## Computed work function and maximum atomic spin moment of single layers

All values in this table were calculated with optB86b-vdW, using VASP. It covers the work function and maximum atomic spin moment of 14 single layers. Before these calculations, all structures were relaxed with PBEsol.

```
crystal	work function (eV)	max. spin moment of an atom (μB)
VFeCl6	6.330	3.666
CoNiBr4	5.901	2.341
V3SnS8	5.785	0.939
MnCoBr4	5.773	4.293
CrNiS2Br2	5.749	2.783
CoPdBr4	5.547	2.275
VClO	5.379	1.839
MnFeP2S6	5.224	3.864
MnPS3	5.208	4.018
CoPtBr4	5.093	2.161
MnPSe3	4.880	3.984
MnFeP2Se6	4.867	3.842
MnFeP2Te6	4.567	3.849
MnPTe3	4.475	1.797
```

The data showed no consistent trend between the work function and the maximum atomic spin moment. The 7 crystals that contain manganese had a mean maximum atomic spin moment of 3.664 μB, the others one of 2.286 μB.